**A table of elastic constant C12, minimum direct gap and longitudinal speed of sound for crystals that contain zinc**

We calculated the elastic constant C12, minimum direct gap and longitudinal speed of sound of 17 crystals that contain zinc with PBEsol. The calculations used VASP. The table gives the results.

| crystal | structure | C12 (GPa) | minimum direct gap (eV) | longitudinal speed of sound (km/s) |
|---|---|---|---|---|
| ZnAl2Te4 | P-42m | 33 | 1.5 | 3.658 |
| ZnCd2Se3 | I-4m2 | 32 | 0.6 | 3.806 |
| Zn3HgSe4 | P3m1 | 45 | 0.2 | 3.825 |
| MgZnCd2Se4 | R3m | 40 | 0.9 | 3.899 |
| Zn5Te4Se | I-4 | 36 | 1.2 | 3.902 |
| Zn2Cd4Se3S3 | P3m1 | 47 | 0.6 | 4.058 |
| ZnAlSbTe | R3m | 34 | 1.1 | 4.176 |
| ZnCd3SeS3 | R3m | 48 | 1.0 | 4.233 |
| ZnCd2S3 | P3m1 | 49 | 1.1 | 4.456 |
| BaZnC2O6 | R-3m | 84 | 3.1 | 5.243 |
| Li2ZnSiS4 | I-4 | 31 | 3.3 | 5.444 |
| ZnCS3 | R-3c | 57 | 1.0 | 5.445 |
| ZnS | P6_3mc | 60 | 2.1 | 5.450 |
| NaZnF3 | cubic perovskite | 50 | 5.3 | 5.740 |
| MgZn2O3 | P-3m1 | 121 | 1.8 | 6.984 |
| ScZn2Al3O8 | R-3m | 115 | 3.6 | 8.287 |
| Mg4ZnO5 | I4/mmm | 64 | 3.6 | 8.616 |

The highest elastic constant C12 in the table belongs to MgZn2O3 (121 GPa). The lowest elastic constant C12 belongs to Li2ZnSiS4 (31 GPa). Longitudinal speed of sound and elastic constant C12 mostly rise together. A higher longitudinal speed of sound usually comes with a higher elastic constant C12. Compare Li2ZnSiS4 with Zn3HgSe4. The longitudinal speed of sound of Li2ZnSiS4 is higher, at 5.444 km/s against 3.825 km/s. But its elastic constant C12 is lower, at 31 GPa against 45 GPa. For the 4 crystals that contain oxygen, the elastic constant C12 averages 96 GPa. The remaining crystals average 43 GPa.